The table below lists the Fermi velocity, density and mean nearest-neighbour distance of 19 crystals of the CsCl type, calculated with PBEsol in VASP.

| crystal | mean Fermi velocity (×10⁵ m/s) | density (g/cm³) | mean nearest-neighbour distance (Å) |
|---|---|---|---|
| TaPd | 4.052 | 14.66 | 2.77 |
| InTe | 8.050 | 7.42 | 3.28 |
| AgW | 3.868 | 15.13 | 2.75 |
| BaCa | 2.390 | 2.98 | 4.01 |
| SrIn | 7.498 | 5.23 | 3.47 |
| AgPt | 3.610 | 15.95 | 2.74 |
| HfV | 3.287 | 10.99 | 2.82 |
| InIr | 3.179 | 15.37 | 2.78 |
| PtMo | 4.111 | 15.61 | 2.72 |
| NiRu | 4.264 | 11.13 | 2.49 |
| CoRh | 2.879 | 10.77 | 2.53 |
| TiGe | 2.618 | 6.39 | 2.73 |
| ThAs | 4.790 | 10.87 | 3.12 |
| ZnCd | 14.343 | 8.20 | 2.86 |
| NaSi | 11.295 | 2.17 | 2.94 |
| InSe | 8.019 | 7.13 | 3.08 |
| ZrAl | 3.433 | 5.20 | 2.91 |
| GaAg | 11.567 | 8.70 | 2.80 |
| ReW | 6.360 | 20.23 | 2.70 |

The mean nearest-neighbour distance is largest for BaCa and smallest for NiRu, with values of 4.01 Å and 2.49 Å. As a rule, though with some exceptions, the crystals with the larger mean nearest-neighbour distances have the lower densities. HfV goes against this trend. Its mean nearest-neighbour distance is larger than that of TiGe, 2.82 Å against 2.73 Å. Yet its density is higher, 10.99 g/cm³ against 6.39 g/cm³. A similar mean nearest-neighbour distance does not mean a similar density here: TiGe and ReW have mean nearest-neighbour distances of 2.73 Å and 2.70 Å, but densities of 6.39 g/cm³ and 20.23 g/cm³.